### Calculated band gap and effective hole mass of crystals that contain tin

Listed: band gap and effective hole mass of 7 crystals that contain tin, computed with GLLB-SC in GPAW 26.7.0. Prior to these calculations, all structures had been relaxed with PBE+D3(BJ). No calculation was needed for the mean atomic mass, which follows directly from the formula.

| crystal | structure | band gap (eV) | hole mass (mₑ) | mean atomic mass (u) |
|---|---|---|---|---|
| Pt2Sn2SeS7 | P3m1 | 0.95 | 1.096 | 77.58 |
| Hf3SnS8 | P2/m | 1.24 | 0.715 | 75.89 |
| Hf3SnS8 | P-3m1 | 1.84 | 0.811 | 75.89 |
| HfSnS4 | P3m1 | 2.01 | 1.046 | 70.91 |
| Sn3SeS5 | P3m1 | 1.55 | 0.599 | 66.16 |
| ZrSnS4 | P3m1 | 1.92 | 1.009 | 56.36 |
| TiSnS4 | P3m1 | 1.05 | 0.818 | 49.14 |

Pt2Sn2SeS7 has the largest effective hole mass in the table, at 1.096 mₑ. Sn3SeS5 has the smallest, at 0.599 mₑ. The effective hole mass and the mean atomic mass vary independently of each other in this set, as far as can be seen.